Density of states near the Fermi level, work function and mean nearest-neighbour distance of films with (10-10) faces

The table lists the density of states near the Fermi level, work function and mean nearest-neighbour distance of 6 films with (10-10) faces, calculated with optB88-vdW in SIESTA.

| crystal | crystal structure | film | DOS within 0.2 eV of the Fermi level (states/eV per atom) | work function (eV) | mean nearest-neighbour distance (Å) |
|---|---|---|---|---|---|
| PtSn(10-10) | – | 7 Å, Sn at the surface | 0.675 | 4.3 | 2.732 |
| CoNi(10-10) | R-3m | 3.5 Å | 1.433 | 4.5 | 2.376 |
| Pt2SnPb(10-10) | – | 7 Å, Pb at the surface | 0.843 | 4.0 | 2.759 |
| IrTe2(10-10) | CdI2 type | 3.4 Å | 1.565 | 5.2 | 2.641 |
| Pt2GeSn(10-10) | – | 7 Å, Ge at the surface | 0.553 | 4.7 | 2.644 |
| InPt2Sn(10-10) | – | 7 Å, In at the surface | 0.532 | 3.9 | 2.731 |

- Where the mean nearest-neighbour distance is larger, the work function is usually smaller.
- PtSn(10-10) and InPt2Sn(10-10) are an exception. With 2.732 Å against 2.731 Å, PtSn(10-10) has the larger mean nearest-neighbour distance, yet its work function of 4.3 eV is larger than the 3.9 eV of InPt2Sn(10-10).
- Pt2SnPb(10-10) has the largest mean nearest-neighbour distance in the table, 2.759 Å, and CoNi(10-10) the smallest mean nearest-neighbour distance, 2.376 Å.